## Calculated maximum atomic spin moments for crystals of three elements

This table reports the maximum atomic spin moments of 9 crystals of three elements, calculated with vdW-DF using SIESTA 5.4.2. The geometries used here come from an earlier relaxation with PBE. No calculation is involved in the mean atomic mass, which follows from the composition given by the formula.

```
crystal	structure	max. spin moment of an atom (μB)	mean atomic mass (u)
MgMnTe2	Pmn2_1	4.68	83.61
MnFePd	Cm	2.87	72.40
MnFePt	Cm	2.79	101.95
Ta3Mn3Sb2	Pmm2	2.40	118.90
V2PBr	Amm2	2.00	53.19
MnFeNi	Cm	1.95	56.49
NbVO4	P2_1/c	1.75	34.64
SrRuO3	I4/mcm	1.24	47.34
NaNiO2	C2/m	0.71	28.42
```

With 4.68 μB, MgMnTe2 shows the largest maximum atomic spin moment in the table, while the smallest maximum atomic spin moment, 0.71 μB, belongs to NaNiO2. Moving to entries with a larger maximum atomic spin moment, one usually finds that the mean atomic mass is higher as well. Compared with Ta3Mn3Sb2, MgMnTe2 has a larger maximum atomic spin moment (4.68 μB vs. 2.40 μB) and still a lower mean atomic mass (83.61 u vs. 118.90 u), contrary to the trend.